Here are the density of states near the Fermi level, surface energy, mean nearest-neighbour distance and work function I got for 11 films with (110) faces that contain silicon. All values were calculated in VASP 6.6.1 with PBEsol.

```
crystal        crystal structure   film  DOS within 0.2 eV of the Fermi level (states/eV per atom)  surface energy (J/m²)  mean nearest-neighbour distance (Å)  work function (eV)
TiPdSi2(110)              Pmc2_1  8.8 Å                                                       0.56                    1.2                                2.454               4.543
CoNi2Si6(110)               Immm  6.2 Å                                                       0.17                    1.4                                2.274               4.942
NiCuSi(110)         half-Heusler  9.5 Å                                                       0.47                    1.6                                2.293               4.780
W2MoSi6(110)              I4/mmm  6.8 Å                                                       0.65                    2.5                                2.538               4.358
CoNiSi4(110)            I4_1/amd  5.7 Å                                                       0.58                    1.9                                2.288               4.935
NiPtSiGe(110)               P4mm  9.4 Å                                                       0.25                    0.8                                2.401               4.813
CoRuSi2(110)              P4/mmm  4.1 Å                                                       0.74                    1.7                                2.367               5.059
TiTaSi4(110)                F222  8.3 Å                                                       0.55                    2.7                                2.507               4.287
TaVWSi6(110)                I4mm  6.8 Å                                                       0.83                    2.4                                2.539               4.276
CoNi3Si4(110)             Pmc2_1  8.5 Å                                                       0.44                    2.3                                2.230               4.710
TiVSi4(110)                 F222  4.0 Å                                                       0.68                    2.1                                2.484               4.035
```

Of all the crystals in the table, TaVWSi6(110) came out with the largest mean nearest-neighbour distance, 2.539 Å, while CoNi3Si4(110) came out with the smallest mean nearest-neighbour distance, 2.230 Å. There was a general tendency for a larger mean nearest-neighbour distance to go with a smaller work function. One exception was CoRuSi2(110): its mean nearest-neighbour distance was larger than that of CoNi3Si4(110) (2.367 Å against 2.230 Å), yet its work function was larger (5.059 eV against 4.710 eV).